For 10 crystals with the rock-salt structure, the table gives the lattice parameter a and density obtained from PBEsol+D4 calculations in GPAW. The mean atomic mass is not a calculated result but follows from the formula.

| crystal | a (Å) | density (g/cm³) | mean atomic mass (u) |
|---|---|---|---|
| NiO | 4.124 | 7.1 | 37.3 |
| FeO | 4.284 | 6.1 | 35.9 |
| TaN | 4.362 | 15.6 | 97.5 |
| NbC | 4.427 | 8.0 | 52.5 |
| HfC | 4.605 | 13.0 | 95.3 |
| CaO | 4.759 | 3.5 | 28.0 |
| ScAs | 5.377 | 5.1 | 59.9 |
| KCl | 6.188 | 2.1 | 37.3 |
| KBr | 6.490 | 2.9 | 59.5 |
| KI | 6.924 | 3.3 | 83.0 |

The lattice parameter a and the density tend to move in opposite directions: crystals with a larger lattice parameter a mostly show a lower density. An exception is HfC against FeO: HfC has the larger lattice parameter a of the two (4.605 Å against 4.284 Å), yet its density of 13.0 g/cm³ is higher than that of FeO (6.1 g/cm³). Of the entries, 3 contain potassium, and their mean lattice parameter a is 6.534 Å, compared with 4.563 Å for the remaining crystals. Down one group of the periodic table, the series KCl 6.188 Å, KBr 6.490 Å, KI 6.924 Å shows a lattice parameter a that increases at each step.